### Mean nearest-neighbour distance and formation energy for crystals of space group Pmm2

For 12 crystals of space group Pmm2, mean nearest-neighbour distance and formation energy were calculated with SevenNet-0, using SevenNet 0.13.0. Mean atomic masses come from the formulas, not from the calculations.

| crystal | mean nearest-neighbour distance (Å) | mean atomic mass (u) | formation energy (eV/atom) |
|---|---|---|---|
| Al6CoNi3Rh2 | 2.516 | 50.2 | -0.795 |
| ZrHf2TaO8 | 2.063 | 63.1 | -3.201 |
| AlCu6Sn | 2.597 | 65.9 | -0.092 |
| Ta3NbS10 | 2.344 | 68.3 | -0.680 |
| Ba2TaBiO6 | 2.147 | 76.1 | -2.499 |
| NiIrSi2 | 2.379 | 76.8 | -0.568 |
| ZrPbBi2O6 | 2.160 | 81.2 | -1.666 |
| MnFe3CoNiPt2 | 2.531 | 91.3 | -0.067 |
| Ni2AgAu | 2.661 | 105.6 | 0.207 |
| MnFe2Ni2Pt3 | 2.542 | 108.7 | -0.114 |
| Co2Ni2PdPt3 | 2.580 | 115.9 | -0.017 |
| YZrHf2 | 3.198 | 134.3 | 0.120 |

YZrHf2 has the largest mean nearest-neighbour distance in the table, 3.198 Å, and ZrHf2TaO8 the smallest, 2.063 Å. A higher formation energy is mostly found in crystals whose mean nearest-neighbour distance is larger. Compare Al6CoNi3Rh2 and Ta3NbS10: the mean nearest-neighbour distance is larger for Al6CoNi3Rh2 (2.516 Å, against 2.344 Å), but the formation energy is lower (-0.795 eV/atom, against -0.680 eV/atom).